# Calculated ionisation energy and minimum direct gap for films with (0001) faces

What follows is a table of ionisation energy and minimum direct gap for 10 films with (0001) faces, all of it calculated with PBE0@PBE in GPAW. The geometries were relaxed beforehand, using PBEsol.

```
crystal         crystal structure    film  ionisation energy (eV)  minimum direct gap (eV)
SnO2(0001)                 P3_121  10.4 Å                   9.086                    4.076
Ba3GaN3(0001)              P6_3/m   5.7 Å                   3.755                    2.444
Si3N4(0001)                P6_3/m   5.8 Å                   7.459                    4.463
CO2(0001)                  P3_121   4.6 Å                  11.058                    8.613
Y2O3(0001)                   R-3c   7.5 Å                   5.825                    5.298
CaMg2Bi2(0001)              P-3m1  15.2 Å                   4.402                    1.806
In2O3(0001)                  R-3c   4.9 Å                   7.168                    3.396
SiO2(0001)                 P3_221   7.3 Å                  10.283                    6.352
Al2O3(0001)                  R-3c   4.3 Å                   7.289                    5.774
GaInO3(0001)                  R-3   9.4 Å                   8.057                    4.210
```

CO2(0001) has the largest minimum direct gap here (8.613 eV), while CaMg2Bi2(0001) sits at the other end with 1.806 eV. Crystals with a higher ionisation energy mostly turn out to have a larger minimum direct gap as well.

The rule does not hold for SnO2(0001) compared with Y2O3(0001). Its ionisation energy is higher (9.086 eV versus 5.825 eV), but its minimum direct gap is smaller (4.076 eV versus 5.298 eV). GaInO3(0001) and Al2O3(0001) also go against the trend. With 8.057 eV, the ionisation energy of GaInO3(0001) is higher than the 7.289 eV of Al2O3(0001), but its minimum direct gap is smaller, at 4.210 eV compared with 5.774 eV. Averaging the minimum direct gap gives 5.388 eV for the 7 crystals that contain oxygen and 2.904 eV for all the others.